I calculated the formation energy, minimum direct gap and mean nearest-neighbour distance for 10 crystals of space group P4/mmm that contain oxygen with WC, using SIESTA 5.4.2, and put the results in the table below.

| crystal | formation energy (eV/atom) | minimum direct gap (eV) | mean nearest-neighbour distance (Å) |
|---|---|---|---|
| NaCuO | -0.93 | 1.3 | 2.0068 |
| ScTaPb2O6 | -2.57 | 1.9 | 2.1369 |
| TiSnPb2O6 | -1.93 | 1.8 | 2.1392 |
| Ba2ZrTiO6 | -3.45 | 2.0 | 2.1740 |
| Sr2ZrHfO6 | -3.50 | 3.7 | 2.2271 |
| BaHf2PbO6 | -3.22 | 3.5 | 2.2335 |
| ZrHfPb2O6 | -2.61 | 2.3 | 2.2344 |
| Sr2ZrPbO6 | -2.56 | 1.8 | 2.2478 |
| BaZr2PbO6 | -3.13 | 3.4 | 2.2505 |
| Ba2HfPbO6 | -2.70 | 1.3 | 2.2583 |

With -3.45 eV/atom and -3.50 eV/atom, Ba2ZrTiO6 and Sr2ZrHfO6 are almost level in formation energy. Their minimum direct gap is another matter: 2.0 eV against 3.7 eV. Crystals with a higher formation energy mostly have a smaller minimum direct gap, though not in every case. One exception is ScTaPb2O6 compared with Ba2HfPbO6: the formation energy of ScTaPb2O6 is higher (-2.57 eV/atom against -2.70 eV/atom), but its minimum direct gap is larger, at 1.9 eV against 1.3 eV. A further case is BaZr2PbO6 versus Ba2ZrTiO6: with -3.13 eV/atom against -3.45 eV/atom, BaZr2PbO6 has a higher formation energy, but with 3.4 eV against 2.0 eV, its minimum direct gap is larger.